Minimum optical phonon frequency, maximum zone-centre phonon frequency without LO shift, formation energy and mean nearest-neighbour distance for crystals of space group Amm2

Each of the 14 crystals of space group Amm2 below appears with its minimum optical phonon frequency, maximum zone-centre phonon frequency without LO shift, formation energy and mean nearest-neighbour distance, computed with PET-MAD-S 1.6 in UPET.

```
crystal     min. optical phonon at Γ (cm⁻¹)  max. phonon at Γ, no LO shift (cm⁻¹)  formation energy (eV/atom)  mean nearest-neighbour distance (Å)
Y5GaN6                               -242.2                                665.83                     -1.5747                                2.212
Pb4Bi2PN                             -159.3                                306.29                      0.2652                                2.814
In5PS4Cl2                             -50.4                                519.87                     -0.5690                                2.567
CsNa2S3                               -43.5                                487.02                     -0.9959                                2.580
Ga4Ag3                                -32.8                                196.43                      0.0783                                2.755
Hf2TiTaN2                             -27.5                                588.71                     -1.3117                                2.126
In3TlAs3P                              30.2                                287.42                     -0.2582                                2.619
ZrHf3N2                                35.9                                553.20                     -1.3855                                2.223
CaZrGa2Pb2                             37.1                                202.20                     -0.3195                                2.888
Pd2Pt4Ge3                              39.2                                250.65                     -0.4316                                2.503
ZrHf2TiN2                              42.2                                579.18                     -1.3801                                2.163
GeSn4C3                                54.7                                574.50                      0.7750                                2.252
Al2W2BC                                58.7                                590.80                      0.1510                                2.152
WMoSi2Ge2                             155.4                                363.82                     -0.1542                                2.616
```

Crystals with a larger mean nearest-neighbour distance mostly have a lower maximum zone-centre phonon frequency without LO shift. Compared with Pd2Pt4Ge3, WMoSi2Ge2 has the larger mean nearest-neighbour distance (2.616 Å against 2.503 Å), but its maximum zone-centre phonon frequency without LO shift, 363.82 cm⁻¹, is higher than the 250.65 cm⁻¹ of Pd2Pt4Ge3. In the data for Y5GaN6 and Hf2TiTaN2, too, the tendency does not hold. The mean nearest-neighbour distance is larger for Y5GaN6 (2.212 Å) than for Hf2TiTaN2 (2.126 Å), yet the maximum zone-centre phonon frequency without LO shift of Y5GaN6 is higher, with 665.83 cm⁻¹ against 588.71 cm⁻¹. For mean nearest-neighbour distance, the extremes are CaZrGa2Pb2 with 2.888 Å and Hf2TiTaN2 with 2.126 Å.

Frequencies printed as negative are imaginary. They indicate that the structure is not stable in the form listed here.